### Formation energy and volume per atom of crystals of three elements

Here are 16 crystals of three elements with their formation energy and volume per atom. Every value comes from a PBEsol calculation in GPAW 26.7.0.

```
crystal                    formation energy (eV/atom)  volume per atom (Å³)
HfVO4 (R-3m)                                    −2.74                   9.7
HfV2N3 (I4/mmm)                                 −1.33                   9.8
GaInO3 (cubic perovskite)                       −1.12                  11.3
InCuO2 (P4mm)                                   −0.74                  12.1
HfTi3Si8 (Pmm2)                                 −0.66                  14.5
Cu2PdSn (F-43m)                                 −0.20                  14.6
CaGa2C2 (P2/m)                                   0.55                  14.8
Li2AgSn (F-43m)                                 −0.40                  17.1
ZnAl4Pd (R-3m)                                  −0.31                  17.1
NaCuCl2 (Amm2)                                  −1.02                  19.2
MgHf2Nb (Pmm2)                                   0.20                  20.2
Hg2SeS (R-3m)                                   −0.12                  21.7
Al3Ga4As7 (P1)                                  −0.36                  23.0
LiBi6Se8 (R-3)                                  −0.32                  27.1
SiGe3Pb2 (P3m1)                                  0.29                  27.7
SiGePb2 (P-4m2)                                  0.35                  30.4
```

As the formation energy goes up, the volume per atom mostly goes up with it. The trend fails for CaGa2C2 and LiBi6Se8. CaGa2C2 leads in formation energy, 0.55 eV/atom to −0.32 eV/atom, and yet its volume per atom of 14.8 Å³ is smaller than the 27.1 Å³ of LiBi6Se8. Looking at formation energy, the range runs from −2.74 eV/atom for HfVO4 up to 0.55 eV/atom for CaGa2C2.